This table holds calculated formation energy and mean nearest-neighbour distance for 13 crystals that contain cadmium. The calculations used PBEsol and were run in VASP 6.6.1. The mean atomic mass is fixed by the formula of each crystal, so it is not an output of the calculations.

| crystal | structure | mean atomic mass (u) | formation energy (eV/atom) | mean nearest-neighbour distance (Å) |
|---|---|---|---|---|
| HfCdO3 | C2/m | 68 | -2.5341 | 2.051 |
| BaCdSbF | P4/nmm | 98 | -1.8320 | 2.784 |
| Zn2CdO3 | C2 | 49 | -1.3141 | 2.007 |
| Zn3CdSeS3 | P3m1 | 60 | -0.7108 | 2.351 |
| Cd2SeS | I-42d | 84 | -0.5869 | 2.556 |
| GaCdCuS3 | Cm | 57 | -0.5802 | 2.313 |
| SrCdPb2S6 | I-42m | 81 | -0.4258 | 2.558 |
| ScCdSn | P-62m | 92 | -0.3557 | 2.866 |
| Cd3Pt3Sn2 | Pm | 145 | -0.2885 | 2.711 |
| Ba3ZnCd2 | P-3m1 | 117 | -0.2462 | 3.535 |
| Cd4CuRh | I422 | 103 | -0.0637 | 2.712 |
| Na4MgCd | I422 | 38 | 0.0314 | 3.182 |
| Cd3Bi2 | Pn-3m | 151 | 0.2224 | 2.984 |

The highest formation energy in the table belongs to Cd3Bi2 (0.2224 eV/atom), the lowest to HfCdO3 (-2.5341 eV/atom). The formation energy and the mean nearest-neighbour distance tend to move together in this set: crystals with a higher formation energy usually have a larger mean nearest-neighbour distance. GaCdCuS3 does not follow this: its formation energy is higher than that of BaCdSbF (-0.5802 eV/atom against -1.8320 eV/atom), yet its mean nearest-neighbour distance is smaller (2.313 Å against 2.784 Å).